Results for crystals of space group P4/mmm that contain indium: elastic constant C44 and bulk modulus

Below are 16 crystals of space group P4/mmm that contain indium with their elastic constant C44 and bulk modulus, each calculated in UPET using PET-MAD-S 1.6.

```
crystal    C44 (GPa)  bulk modulus (GPa)
Al5InN6       232.07              241.11
Sc5InN6       154.87              194.55
Y2Sc5InN8     137.14              176.97
ScInN2        134.71              195.77
YInN2         105.04              161.30
InBiN2         84.68              151.49
InPt6Bi        70.35              177.26
Sr2VInO6       69.19              151.33
TiInRu2        66.50              172.23
InPt6Sb        64.75              172.39
InPt6P         50.55              191.75
InPt6As        44.99              187.20
ZnInAg6        37.78               79.15
LuGaIn2        35.81               62.89
LuIn2Ge        24.33               68.14
GaInS2         24.10               62.03
```

Sorting by elastic constant C44 roughly sorts by bulk modulus too: the higher the elastic constant C44, the higher the bulk modulus, on the whole. Compare YInN2 with InPt6P: the elastic constant C44 of YInN2 is higher at 105.04 GPa (against 50.55 GPa), but its bulk modulus of 161.30 GPa is lower than the 191.75 GPa of InPt6P.